**Table of shear modulus, mean nearest-neighbour distance and elastic constant C11 for crystals of two elements**

The table lists the shear modulus, mean nearest-neighbour distance and elastic constant C11 of 12 crystals of two elements, calculated with EAM in LAMMPS 22 Jul 2025.

\begin{tabular}{lrrr}
\hline
crystal & shear modulus (GPa) & mean nearest-neighbour distance (Å) & C11 (GPa) \\
\hline
CoW15 (Pm-3m) & 148 & 2.719 & 474 \\
Ta8Pd (I4/mmm) & 63 & 2.839 & 240 \\
NiPd (P-3m1) & 48 & 2.566 & 230 \\
TiPt3 (Cu3Au type) & 48 & 2.798 & 261 \\
Fe4Ni3 (R-3m) & 46 & 2.516 & 250 \\
Ag5Pt (P-3m1) & 37 & 2.820 & 197 \\
TiCu (CsCl type) & 35 & 2.672 & 125 \\
Au5Pt3 (P4mm) & 33 & 2.793 & 267 \\
Au3Pd (P-6m2) & 32 & 2.829 & 221 \\
Ag2Au5 (R-3m) & 31 & 2.868 & 204 \\
Al3Ag (I4/mmm) & 27 & 2.868 & 123 \\
Al6Ag (R-3) & 26 & 2.849 & 126 \\
\hline
\end{tabular}

At 474 GPa, the elastic constant C11 of CoW15 is the highest in the table. At 123 GPa, that of Al3Ag is the lowest. As a rule, where the shear modulus is higher, the elastic constant C11 is higher too. Compare NiPd with Au5Pt3: shear modulus 48 GPa against 33 GPa, elastic constant C11 230 GPa against 267 GPa. The shear modulus of NiPd is higher, and still its elastic constant C11 is lower. TiCu is a further exception: its shear modulus is higher than that of Ag2Au5 (35 GPa against 31 GPa), yet its elastic constant C11 is lower (125 GPa against 204 GPa).